Formation energy, density and mean nearest-neighbour distance across crystals of space group Cmmm that contain silicon

This entry records formation energy, density and mean nearest-neighbour distance for 19 crystals of space group Cmmm that contain silicon. None of the values are measured: each comes from a PET-OMat-S calculation in UPET.

| crystal | formation energy (eV/atom) | density (g/cm³) | mean nearest-neighbour distance (Å) |
|---|---|---|---|
| NbSi3C4 | 0.4570 | 4.995 | 2.056 |
| BaTaInSi2 | -0.0246 | 6.901 | 2.765 |
| WMoSi2Ge2 | -0.1867 | 9.202 | 2.649 |
| RuMo3Si8 | -0.1938 | 5.548 | 2.500 |
| Li2CdCo6Si3 | -0.2383 | 6.657 | 2.405 |
| RuSiS4 | -0.2433 | 4.096 | 2.311 |
| TiNi2IrSi8 | -0.3022 | 5.520 | 2.382 |
| VSi | -0.3090 | 5.056 | 2.485 |
| NiRu3Si8 | -0.3202 | 5.469 | 2.408 |
| CoNi4PdSi12 | -0.3496 | 4.986 | 2.345 |
| Co3RuSi8 | -0.3855 | 5.123 | 2.339 |
| CoNi3Si8 | -0.3972 | 4.855 | 2.323 |
| ZrHfTi4V2Si8 | -0.4330 | 5.424 | 2.586 |
| ZrTi2TaSi4 | -0.4507 | 6.245 | 2.630 |
| VMoSi4 | -0.4528 | 5.406 | 2.583 |
| ZrHfTi6Si8 | -0.5056 | 5.230 | 2.633 |
| HfVCo4Si4 | -0.5519 | 7.406 | 2.342 |
| HfTiCo4Si4 | -0.6830 | 7.267 | 2.352 |
| YNiSi3 | -0.6903 | 4.700 | 2.411 |

- The formation energy is highest for NbSi3C4 (0.4570 eV/atom) and lowest for YNiSi3 (-0.6903 eV/atom).
- Sorting by formation energy does not bring the density into any recognisable order here.
- Although the formation energy of HfTiCo4Si4 (-0.6830 eV/atom) is close to that of YNiSi3 (-0.6903 eV/atom), the density is quite different, 7.267 g/cm³ for HfTiCo4Si4 and 4.700 g/cm³ for YNiSi3.